### Table of mean nearest-neighbour distance and surface energy for films with (110) faces that contain palladium

This table collects the calculated mean nearest-neighbour distance and surface energy of 12 films with (110) faces that contain palladium. All values come from PBE calculations carried out in Quantum ESPRESSO 7.5.

| crystal | crystal structure | film | mean nearest-neighbour distance (Å) | surface energy (J/m²) |
|---|---|---|---|---|
| PdSe2(110) | Pa-3 | 6.6 Å | 2.433 | 0.5 |
| LiMgHgPd(110) | F-43m | 9.2 Å | 2.767 | 0.8 |
| Li2AlPd(110) | F-43m | 8.6 Å | 2.555 | 1.0 |
| AuPd(110) | CsCl type | 6.8 Å | 2.776 | 1.1 |
| AlPd(110) | CsCl type | 8.7 Å | 2.605 | 1.2 |
| LiCuPd2(110) | Heusler | 6.4 Å | 2.548 | 1.2 |
| NiPdSi(110) | half-Heusler | 5.9 Å | 2.346 | 1.2 |
| HfPd2(110) | I4/mmm | 4.8 Å | 2.659 | 1.5 |
| Pd(110) | fcc | 8.4 Å | 2.720 | 1.7 |
| TiPd(110) | Pmma | 9.6 Å | 2.613 | 1.8 |
| PdPt(110) | I4_1/amd | 9.8 Å | 2.699 | 1.8 |
| Co2Pd(110) | I4/mmm | 3.7 Å | 2.364 | 1.9 |

No clear pattern links the mean nearest-neighbour distance to the surface energy in these data. Although their mean nearest-neighbour distances are almost equal, at 2.605 Å and 2.613 Å, AlPd(110) and TiPd(110) differ clearly in surface energy: 1.2 J/m² against 1.8 J/m². At 2.776 Å, the mean nearest-neighbour distance of AuPd(110) is the largest in the table. The mean nearest-neighbour distance of NiPdSi(110), at 2.346 Å, is the smallest.